**Table of density of states near the Fermi level and work function for films that contain tungsten**

The table below lists the density of states near the Fermi level and work function of 12 films that contain tungsten, all calculated with rev-vdW-DF2 in CP2K 2026.2. The calculations start from structures that had already been relaxed with r2SCAN.

| crystal | crystal structure | film | DOS within 0.2 eV of the Fermi level (states/eV per atom) | work function (eV) |
|---|---|---|---|---|
| WMo2C3(010) | Cm | 8.7 Å | 0.422 | 4.5 |
| TaWN2(11-20) | P-6m2 | 7.2 Å | 0.426 | 4.8 |
| TaW3Si8(001) | C2/m | 11.9 Å | 0.440 | 4.5 |
| W2MoSi4Ge2(100) | Fmm2 | 9.2 Å | 0.586 | 4.6 |
| WMoN2(11-20) | P-6m2 | 7.1 Å | 0.617 | 4.7 |
| Ir3W(0001) | P6_3/mmc | 6.6 Å | 0.645 | 5.7 |
| WMo5(100) | C2/m | 15.4 Å | 0.666 | 4.4 |
| Ta5W4Mo(101) | P4/mmm | 12.6 Å | 0.727 | 4.2 |
| TaW(010) | P2/m | 6.8 Å | 0.939 | 5.0 |
| RhW(100) | Pmma | 6.6 Å | 0.981 | 5.3 |
| Ta5RuW4(110) | P4/mmm | 4.5 Å | 1.318 | 4.9 |
| TaWMo(100) | Fmm2 | 6.4 Å | 1.377 | 4.2 |

Of the crystals in the table, TaWMo(100) has the highest density of states near the Fermi level, at 1.377 states/eV per atom, and WMo2C3(010) has the lowest density of states near the Fermi level, at 0.422 states/eV per atom. For these crystals, the density of states near the Fermi level and the work function seem to vary independently of each other.